# The band gaps of crystals of space group P-1

Calculations with PBEsol, carried out in GPAW, provide the band gaps of the 10 crystals of space group P-1 listed in the table below. Prior to these calculations, the crystal structures were relaxed with r2SCAN. It should be kept in mind that the mean atomic mass follows from the formula and is therefore not an outcome of the calculations. Band gaps calculated with PBEsol are usually smaller than measured values.

| crystal | mean atomic mass (u) | band gap (eV) |
|---|---|---|
| NbAl9W2 | 59 | 0.0 |
| HfTiTaRuO8 | 53 | 0.0 |
| PdPtAs4 | 100 | 0.4 |
| MgZn2CoF8 | 30 | 0.5 |
| Mg2ZnCoF8 | 27 | 0.5 |
| Hf2N2O | 80 | 1.8 |
| SiGe2SnO8 | 35 | 1.9 |
| NbAsO4 | 39 | 2.0 |
| NbBiO4 | 61 | 2.5 |
| Hf3SnO8 | 65 | 3.7 |

The mean atomic mass does not appear to follow the band gap in any consistent way across this set of crystals.